## Results for crystals of space group P-43m that contain antimony: lattice parameter a, band gap and density

I ran PBE+D3 calculations in CP2K for 7 crystals of space group P-43m that contain antimony, and the table gives the resulting lattice parameter a, band gap and density.

```
crystal,a (Å),band gap (eV),density (g/cm³)
Al4SbAs3,5.83,0.82,3.8
Ga4SbP3,5.66,0.25,4.5
Ga4Sb3P,6.02,0.00,5.1
Ga4SbAs3,5.85,0.00,5.2
In4SbAs3,6.27,0.00,5.4
B4SbAs3,4.92,1.06,5.4
GaIn3Sb4,6.50,0.00,5.5
```

The smallest lattice parameter a belonged to B4SbAs3 (4.92 Å) and the largest lattice parameter a to GaIn3Sb4 (6.50 Å). There was a general tendency for a larger band gap to go with a smaller lattice parameter a. Al4SbAs3 and Ga4SbP3 did not fit this. The band gap of Al4SbAs3 was larger (0.82 eV against 0.25 eV), but its lattice parameter a was larger, 5.83 Å against 5.66 Å. Down one group, the lattice parameter a increased at each step, as the series B4SbAs3 4.92 Å, Al4SbAs3 5.83 Å, Ga4SbAs3 5.85 Å, In4SbAs3 6.27 Å showed.